Using VASP 6.6.1 with PBE, we obtained the work function and density of states near the Fermi level of 15 films with (10-10) faces, listed below. Before the calculations, the structures were relaxed using PBEsol.

| crystal | crystal structure | film | work function (eV) | DOS within 0.2 eV of the Fermi level (states/eV per atom) |
|---|---|---|---|---|
| Hf2S(10-10) | P6_3/mmc | 11.6 Å | 3.903 | 0.71 |
| Al3Pt2(10-10) | P-3m1 | 10.9 Å | 4.717 | 0.29 |
| ScTe(10-10) | NiAs type | 7.0 Å | 3.746 | 0.67 |
| CoCuSn2(10-10) | P-3m1 | 6.9 Å | 4.177 | 0.66 |
| Hf2CN(10-10) | P-3m1 | 11.0 Å | 3.380 | 0.49 |
| Y(10-10) | hcp | 9.3 Å | 3.335 | 1.96 |
| NiBi(10-10) | NiAs type | 7.1 Å | 4.239 | 0.93 |
| ZrTa2C3(10-10) | P-3m1 | 5.5 Å | 4.493 | 0.54 |
| IrRu(10-10) | P-3m1 | 9.4 Å | 5.151 | 1.33 |
| VP(10-10) | NiAs type | 8.0 Å | 4.769 | 0.91 |
| MoC(10-10) | NiAs type | 5.0 Å | 4.506 | 0.74 |
| LiC6(10-10) | P6/mmm | 11.2 Å | 5.543 | 0.28 |
| Pd(10-10) | hcp | 14.1 Å | 5.202 | 2.22 |
| Tc(10-10) | hcp | 9.4 Å | 4.416 | 1.04 |
| Mo3PC2(10-10) | – | 8 Å, P at the surface | 4.936 | 0.66 |

We find no clear connection between the work function and the density of states near the Fermi level in this set. The 5 crystals that contain carbon have a mean density of states near the Fermi level of 0.54 states/eV per atom, compared with 1.07 states/eV per atom for the rest. Hf2CN(10-10) and Y(10-10) are close in work function (3.380 eV, 3.335 eV) yet far apart in density of states near the Fermi level (0.49 states/eV per atom, 1.96 states/eV per atom). The density of states near the Fermi level ranges from 0.28 states/eV per atom for LiC6(10-10) to 2.22 states/eV per atom for Pd(10-10).